Calculated longitudinal speed of sound and volume per atom for crystals that contain carbon

For 17 crystals that contain carbon, the table gives the longitudinal speed of sound and volume per atom as calculated with MACE-MPA-0 in MACE. Unlike the other columns, the mean atomic mass is not calculated but taken from the formula.

| crystal | structure | mean atomic mass (u) | longitudinal speed of sound (km/s) | volume per atom (Å³) |
|---|---|---|---|---|
| Si5Sn2C | Cmm2 | 48.73 | 5.01 | 20.7 |
| BeSnTeC | I2_12_12_1 | 66.83 | 3.92 | 19.2 |
| NaC | I4_1/acd | 17.50 | 6.56 | 18.0 |
| Ta4NbV3C4 | Pm | 84.80 | 5.80 | 12.9 |
| Hf4TaC5 | I4/mmm | 95.50 | 6.80 | 12.2 |
| Hf5C2N3 | C2/m | 95.85 | 6.32 | 11.9 |
| Ta3B2C | Amm2 | 96.08 | 5.10 | 11.9 |
| Si7C5 | P3m1 | 21.39 | 9.31 | 11.8 |
| HfNbCN | P3m1 | 74.35 | 6.68 | 11.6 |
| Ta3Nb3CN5 | Pm | 75.30 | 6.40 | 11.6 |
| TaSi3C4 | P3m1 | 39.16 | 7.75 | 11.5 |
| HfWC2 | P4/mmm | 96.59 | 6.53 | 11.3 |
| HfTi2CN2 | P3m1 | 52.37 | 7.85 | 10.6 |
| TiNbCN | P4/mmm | 41.70 | 8.91 | 10.5 |
| ZrCrCN | Cm | 42.31 | 7.12 | 10.3 |
| TiMoCN | Pm | 42.46 | 7.52 | 9.9 |
| TiCrCN | Pmmm | 31.47 | 7.84 | 8.9 |

Si7C5 has the highest longitudinal speed of sound in the table, 9.31 km/s, and BeSnTeC the lowest, 3.92 km/s. A higher longitudinal speed of sound mostly goes with a smaller volume per atom in this table. Si7C5 goes against this tendency. Its longitudinal speed of sound is higher than that of ZrCrCN (9.31 km/s against 7.12 km/s), yet its volume per atom, 11.8 Å³, is larger than the 10.3 Å³ of ZrCrCN. Another case to look at is Hf4TaC5 compared with Ta3Nb3CN5. Although Hf4TaC5 has the higher longitudinal speed of sound of the two, at 6.80 km/s against 6.40 km/s, its volume per atom is larger: 12.2 Å³ for Hf4TaC5, 11.6 Å³ for Ta3Nb3CN5.